Calculations with PBEsol in the unnamed code gave change in volume per atom and substitution energy for 10 point defects in crystals that contain titanium. The results are listed below.

\begin{tabular}{lrrrr}
\hline
crystal & crystal structure & defect & change in volume (\%) & substitution energy (eV) \\
\hline
Ti2Pd & I4/mmm & Pt-doped, cell of 27 atoms & 0.0 & -0.82 \\
TiTaSi2 & P-6m2 & Hf-doped, cell of 36 atoms & 0.6 & -0.10 \\
Ti3Mn8Al & P3m1 & Hf-doped, cell of 36 atoms & 1.0 & 0.18 \\
Ti & hcp & Zr-doped, cell of 36 atoms & 1.0 & 0.22 \\
BaSrTi2O6 & Cm & Ca-doped, cell of 40 atoms & -1.0 & 0.23 \\
PbTiO3 & P4mm & Ge-doped, cell of 40 atoms & 1.4 & 0.48 \\
TiAg & P4/nmm & V-doped, cell of 32 atoms & -0.7 & 0.68 \\
TiTaSi4 & Amm2 & Sb-doped, cell of 30 atoms & 2.8 & 2.26 \\
ZrTi4N5 & R-3m & B-doped, cell of 40 atoms & 0.8 & 2.61 \\
K2TiWO6 & Amm2 & N-doped, cell of 30 atoms & -0.6 & 4.13 \\
\hline
\end{tabular}

The change in volume per atom is largest for Sb-doped TiTaSi4 (2.8 %) and smallest for Ca-doped BaSrTi2O6 (-1.0 %). In this table, the change in volume per atom does not follow the substitution energy in any clear way.

Defect energies are given for neutral defects. Atoms are exchanged with the pure elements.